# Computed density, formation energy and volume per atom for crystals that contain indium

This table gathers 17 crystals that contain indium and gives the density, formation energy and volume per atom of each, as LDA predicts them in GPAW.

\begin{tabular}{lrrr}
\hline
crystal & density (g/cm³) & formation energy (eV/atom) & volume per atom (Å³) \\
\hline
Al2In10Sb10AsP (P1) & 5.6 & -0.11 & 31.03 \\
InAuS2 (P3m1) & 6.6 & -0.30 & 23.47 \\
GaInSe2 (R3m) & 5.6 & -0.50 & 25.34 \\
LiInAuSn (F-43m) & 9.4 & -0.26 & 19.29 \\
In2BiAs (I-42d) & 6.8 & -0.07 & 31.38 \\
GaIn2As3 (Imm2) & 5.7 & -0.24 & 25.49 \\
Ti6InPb (P-6m2) & 7.4 & -0.19 & 17.04 \\
GaInSe3 (P6\_3/mmc) & 5.8 & -0.36 & 23.98 \\
GaIn3Sb3P (Pmm2) & 5.7 & -0.12 & 29.47 \\
Al2InAsP2 (Imm2) & 3.8 & -0.44 & 22.24 \\
AlIn2Sb2As (I-4m2) & 5.4 & -0.14 & 29.53 \\
GaInN2 (I-42d) & 6.7 & -0.42 & 13.11 \\
In2SbAs (I-42d) & 5.9 & -0.15 & 30.04 \\
InBPN (P3m1) & 5.3 & -0.29 & 13.32 \\
NbInO4 (P2/c) & 6.5 & -2.63 & 11.60 \\
Al2In4B2Sb3As5 (Pm) & 5.5 & 0.02 & 24.00 \\
In2Ge2O5 (P-3m1) & 6.5 & -1.32 & 12.85 \\
\hline
\end{tabular}

The volume per atom ranges from 11.60 Å³ for NbInO4 up to 31.38 Å³ for In2BiAs. Crystals with a larger volume per atom mostly have a higher formation energy as well. Compare GaInSe2 with Ti6InPb. The volume per atom is larger for GaInSe2, 25.34 Å³ against 17.04 Å³, and still the formation energy of GaInSe2 is lower: -0.50 eV/atom against -0.19 eV/atom. On average, the volume per atom comes to 28.81 Å³ for the 5 crystals that contain antimony and to 19.93 Å³ for the rest. LDA usually gives volumes slightly smaller than measured ones, and so densities that are slightly too high.